Band gap, mean nearest-neighbour distance and formation energy of crystals that contain gallium

The table lists band gap, mean nearest-neighbour distance and formation energy for 11 crystals that contain gallium, calculated at the MS-PBEl level with VASP.

| crystal | band gap (eV) | mean nearest-neighbour distance (Å) | formation energy (eV/atom) |
|---|---|---|---|
| Li3Al2GaO6 (Cm) | 1.84 | 1.790 | −2.248 |
| CaGaAsO (P6_3mc) | 1.72 | 2.144 | −1.608 |
| AlGa2Cu3O6 (C2/m) | 1.27 | 1.899 | −1.505 |
| GaB2P3 (Imm2) | 0.85 | 2.036 | −0.314 |
| Ga4SbP3 (P-43m) | 0.69 | 2.432 | −0.277 |
| Ga2CuAgTe2Se2 (C2) | 0.25 | 2.520 | −0.320 |
| GaB2Sb3 (Imm2) | 0.17 | 2.349 | 0.282 |
| GaHgTe2 (I4/mcm) | 0.00 | 2.847 | −0.086 |
| V2GaC (R-3m) | 0.00 | 2.191 | −0.475 |
| GaInTe2 (I4/mcm) | 0.00 | 2.851 | −0.259 |
| NbGaN2 (P3m1) | 0.00 | 1.991 | −0.316 |

The formation energy is highest for GaB2Sb3, at 0.282 eV/atom, and lowest for Li3Al2GaO6, at −2.248 eV/atom. A larger mean nearest-neighbour distance tends to go with a higher formation energy. Compared with NbGaN2, CaGaAsO has a larger mean nearest-neighbour distance, 2.144 Å against 1.991 Å, but a lower formation energy, −1.608 eV/atom against −0.316 eV/atom. Crystals that contain oxygen (3 in total) average −1.787 eV/atom in formation energy, the others −0.221 eV/atom.

Whether every one of these crystals can be made is not shown by these calculations. Some exist only on paper.